Crystals that contain oxygen: effective electron mass, effective hole mass and mean nearest-neighbour distance

Here I have collected effective electron mass, effective hole mass and mean nearest-neighbour distance for 12 crystals that contain oxygen. All values were calculated with PBE, using VASP 6.6.1.

<table>
<tr><th>crystal</th><th>structure</th><th>electron mass (mₑ)</th><th>hole mass (mₑ)</th><th>mean nearest-neighbour distance (Å)</th></tr>
<tr><td>ZrPbSeO2</td><td>P4/mmm</td><td>0.14</td><td>0.19</td><td>2.40</td></tr>
<tr><td>TaSi2AsO8</td><td>I-4m2</td><td>0.85</td><td>0.56</td><td>1.72</td></tr>
<tr><td>Mg2ZnCdO4</td><td>Cm</td><td>0.24</td><td>0.82</td><td>2.02</td></tr>
<tr><td>TaAl3O7</td><td>Cmmm</td><td>0.34</td><td>0.94</td><td>1.89</td></tr>
<tr><td>Li4S3O</td><td>P3m1</td><td>0.57</td><td>1.19</td><td>2.21</td></tr>
<tr><td>CsInSO</td><td>Pmm2</td><td>0.29</td><td>1.22</td><td>2.42</td></tr>
<tr><td>La2Si3N4O3</td><td>P-42_1m</td><td>1.13</td><td>1.49</td><td>1.83</td></tr>
<tr><td>ScInGe2O7</td><td>C2</td><td>0.36</td><td>1.56</td><td>1.83</td></tr>
<tr><td>ScBO3</td><td>R-3c</td><td>1.55</td><td>1.69</td><td>1.54</td></tr>
<tr><td>LaAl2AsO6</td><td>R32</td><td>0.35</td><td>1.89</td><td>1.99</td></tr>
<tr><td>KLiSO</td><td>P3m1</td><td>0.84</td><td>2.08</td><td>2.10</td></tr>
<tr><td>LuYSi2O7</td><td>C2</td><td>0.50</td><td>2.65</td><td>1.75</td></tr>
</table>

The mean nearest-neighbour distance is largest for CsInSO, with 2.42 Å, and smallest for ScBO3, with 1.54 Å. In most pairs of crystals, the one with the larger mean nearest-neighbour distance has the smaller effective electron mass. Li4S3O and TaAl3O7 go against this tendency. Li4S3O has the larger mean nearest-neighbour distance (2.21 Å against 1.89 Å), yet its effective electron mass is larger (0.57 mₑ against 0.34 mₑ). Whether all of these crystals can be made is not something these calculations can tell. Some exist only on paper.